Table of crystals of space group Pnma that contain oxygen: Poisson's ratio, bulk modulus and minimum optical phonon frequency

Calculated Poisson's ratio, bulk modulus and minimum optical phonon frequency are given for 8 crystals of space group Pnma that contain oxygen. The calculations were done with MACE-MPA-0+D3(BJ) in MACE 0.3.16.

```
crystal  Poisson's ratio  bulk modulus (GPa)  min. optical phonon at Γ (cm⁻¹)
Al2GeO5            0.276                 149                            79.22
Y3NbO7             0.277                 133                            31.91
Y2Se2O             0.303                  67                            28.64
MgGeO3             0.249                 197                           −38.26
Li3NO4             0.262                  66                            93.50
ScTa3O9            0.182                  92                            13.73
Al2SnO5            0.293                 123                           −83.68
Lu3NbO7            0.283                 148                            33.70
```

No clear tendency links the bulk modulus to the Poisson's ratio in these data. The Poisson's ratio ranges from 0.182 for ScTa3O9 to 0.303 for Y2Se2O.

In the table, imaginary phonon frequencies are given as negative numbers. A negative entry indicates that the structure is not stable in this form.